**Table of densities of states near the Fermi level for crystals that contain nickel**

Listed are 16 crystals that contain nickel with their densities of states near the Fermi level, as calculated by PBE in GPAW 26.7.0. Structures relaxed previously with PBEsol were used for these calculations. The mean atomic mass follows directly from the formula of each crystal and is not a calculated result.

| crystal | mean atomic mass (u) | DOS within 0.2 eV of the Fermi level (states/eV per atom) |
|---|---|---|
| NiPdSiGe (Pm) | 66 | 0.26 |
| In3NiPd (P3m1) | 102 | 0.31 |
| AlNi2As (Pmc2_1) | 55 | 0.35 |
| NiCu3Ag2Sn2 (Pm) | 88 | 0.35 |
| NiSe (P4_2/mmc) | 69 | 0.36 |
| AlGaNiPd (P4mm) | 65 | 0.36 |
| Al7Ni (P-6m2) | 31 | 0.39 |
| Al4NiRh2Ir (Pmm2) | 71 | 0.42 |
| NiSbO3 (R-3c) | 46 | 0.45 |
| Al4Ni3 (C2/m) | 41 | 0.50 |
| In2Ni3Pd (I4mm) | 85 | 0.52 |
| YNi2Si2 (I4/mmm) | 52 | 0.61 |
| TaNiSi (half-Heusler) | 89 | 0.72 |
| Fe2Ni4PdPt (Pmmm) | 81 | 0.77 |
| Al2Co3Ni (Amm2) | 48 | 0.88 |
| FeNi (I4_1/amd) | 57 | 0.99 |

Values of the density of states near the Fermi level range from 0.26 states/eV per atom for NiPdSiGe to 0.99 states/eV per atom for FeNi. Within this set, the density of states near the Fermi level cannot be inferred from the mean atomic mass, as no clear relation between them is seen. Calculations of this kind do not show whether all of these crystals can be made, and some of them exist only on paper.